Computed band gaps of crystals that contain zinc

Calculations with r2SCAN, performed in VASP 6.6.1, yield the band gaps of the 10 crystals that contain zinc listed below. The mean atomic mass given in the table is not a result of the calculations but follows directly from the chemical formula.

<table>
<tr><th>crystal</th><th>mean atomic mass (u)</th><th>band gap (eV)</th></tr>
<tr><td>ZnAu (CsCl type)</td><td>131</td><td>0.0</td></tr>
<tr><td>Sr3Zn (Cu3Au type)</td><td>82</td><td>0.0</td></tr>
<tr><td>ZnSb2C (I-42d)</td><td>80</td><td>0.3</td></tr>
<tr><td>Zn2As (cubic Laves)</td><td>69</td><td>0.0</td></tr>
<tr><td>ZnAs2C (P-4m2)</td><td>57</td><td>0.0</td></tr>
<tr><td>Cu2ZnSnS4 (I-4)</td><td>55</td><td>0.6</td></tr>
<tr><td>ZnS (P6/mmm)</td><td>49</td><td>0.0</td></tr>
<tr><td>ZnS (NiAs type)</td><td>49</td><td>0.8</td></tr>
<tr><td>Zn3Sb4O6F6 (I-43m)</td><td>47</td><td>3.2</td></tr>
<tr><td>Mg7ZnS8 (P1)</td><td>31</td><td>4.2</td></tr>
</table>

A higher mean atomic mass goes, as a rule, with a smaller band gap. A counterexample is provided by ZnSb2C and ZnS (P6/mmm). The mean atomic mass is 80 u for ZnSb2C and 49 u for ZnS (P6/mmm), so that of ZnSb2C is higher. The band gap is 0.3 eV for ZnSb2C and 0.0 eV for ZnS (P6/mmm), so that of ZnSb2C is larger.